This table covers 19 crystals of three elements. For each crystal it gives the minimum optical phonon frequency and shear modulus. The values come from calculations with PET-MAD-S 1.6, run in UPET 0.3.1.

| crystal | structure | min. optical phonon at Γ (cm⁻¹) | shear modulus (GPa) |
|---|---|---|---|
| TaSiC2 | R3m | 179.66 | 107.2 |
| Hg4Se3S | Cm | 19.39 | 13.6 |
| LiCdF3 | cubic perovskite | -240.91 | 19.2 |
| NbWC | P4/nmm | 106.98 | 132.6 |
| Cd3Os4Si3 | C2/m | 64.17 | 75.1 |
| NbWO4 | I-4m2 | 117.68 | 84.9 |
| VMoC2 | Pmma | 164.94 | 214.6 |
| In6AsP5 | C222 | 60.17 | 28.7 |
| TaWO4 | Cmmm | 118.43 | 123.4 |
| TaNb7N8 | Fmm2 | 171.26 | 201.5 |
| TaWGe | P3m1 | 84.86 | 71.8 |
| Pb2SbCl | P3m1 | 43.24 | 3.3 |
| Ti3Cu2W | P4/mmm | 92.17 | 36.9 |
| Al5InP6 | Pmm2 | 68.93 | 43.8 |
| Sc5GaN6 | P-6m2 | 128.98 | 70.0 |
| CaAg2S2 | P-3m1 | 71.89 | 21.7 |
| GaInSe2 | P4/mmm | -38.53 | 23.3 |
| TiTaMo2 | Heusler | 177.40 | 47.3 |
| Na2In2S3 | C2/m | -66.43 | 16.5 |

The shear modulus ranges from 3.3 GPa for Pb2SbCl to 214.6 GPa for VMoC2. The table shows a tendency. The minimum optical phonon frequency mostly grows with the shear modulus. NbWC and TiTaMo2 go against this tendency. The shear modulus of NbWC is higher, at 132.6 GPa against 47.3 GPa. Yet its minimum optical phonon frequency is lower, at 106.98 cm⁻¹ against 177.40 cm⁻¹. The mean shear modulus is 151.5 GPa for the 3 crystals that contain carbon. It is 55.1 GPa for all other crystals.

By convention, the table reports an imaginary phonon frequency as a negative value. When such a value appears, the structure is not stable in this form.